Worked example: lattice parameter b, mean nearest-neighbour distance and density of states near the Fermi level of crystals of space group Pm

Here 8 crystals of space group Pm are compared by their lattice parameter b, mean nearest-neighbour distance and density of states near the Fermi level, each value calculated with LDA as implemented in SIESTA 5.4.2.

| crystal | b (Å) | mean nearest-neighbour distance (Å) | DOS within 0.2 eV of the Fermi level (states/eV per atom) |
|---|---|---|---|
| AgB3P3 | 4.08 | 1.8399 | 0.160 |
| TaPtAs2Cl2 | 3.08 | 2.4810 | 0.278 |
| HfTi3Si2Ge2 | 3.67 | 2.5210 | 0.280 |
| TiSnSe3S | 3.59 | 2.5140 | 0.292 |
| Ni3PtSi3Ge | 3.41 | 2.3052 | 0.301 |
| TaPtAs2Br2 | 3.23 | 2.5652 | 0.353 |
| TaPtAs2I2 | 3.63 | 2.6160 | 0.405 |
| VMnBi2Br2 | 3.41 | 2.5941 | 0.753 |

The density of states near the Fermi level ranges from 0.160 states/eV per atom for AgB3P3 up to 0.753 states/eV per atom for VMnBi2Br2. Next, set mean nearest-neighbour distance against density of states near the Fermi level. On the whole, the crystals with a larger mean nearest-neighbour distance are those with a higher density of states near the Fermi level. Against the tendency, HfTi3Si2Ge2 combines a larger mean nearest-neighbour distance than Ni3PtSi3Ge (2.5210 Å against 2.3052 Å) with a density of states near the Fermi level that is lower (0.280 states/eV per atom against 0.301 states/eV per atom).

Not all of the crystals here need be makeable, and calculations of this kind cannot settle that. Some exist only on paper.